We calculate the volume per atom and Young's modulus of 13 crystals that contain tellurium with PET-OMat-S in UPET, and the table below gives the results.

```
crystal,structure,volume per atom (Å³),Young's modulus (GPa)
Mg6TeSe5,C2/m,21.88,93
Mg3TeSe2,P-3m1,22.78,89
ScNi6TeC2S,Pm,14.00,62
ZnCu2SnTe3S,P1,26.92,57
Sn2PbTe2Se,P2_1/m,31.94,52
MnFePb4Te2Se4,P3m1,27.53,51
Hg4Te2SeS,P4/mmm,26.37,49
MgZnTe2,P-4m2,32.05,43
Hg5TeSe2S2,R3m,30.45,39
Hg3TeSe2,P3m1,32.85,36
CoAg2SiTe4,I-4,29.66,36
Tl2BiSbTe4,C2/m,35.86,33
MgTe,wurtzite,34.52,32
```

Crystals with a larger volume per atom mostly have a lower Young's modulus. MgZnTe2 and CoAg2SiTe4 go against this tendency. The volume per atom of MgZnTe2 is larger (32.05 Å³ against 29.66 Å³), yet its Young's modulus is higher (43 GPa against 36 GPa). The mean Young's modulus comes to 64 GPa for the 4 crystals that contain magnesium and to 46 GPa for the others.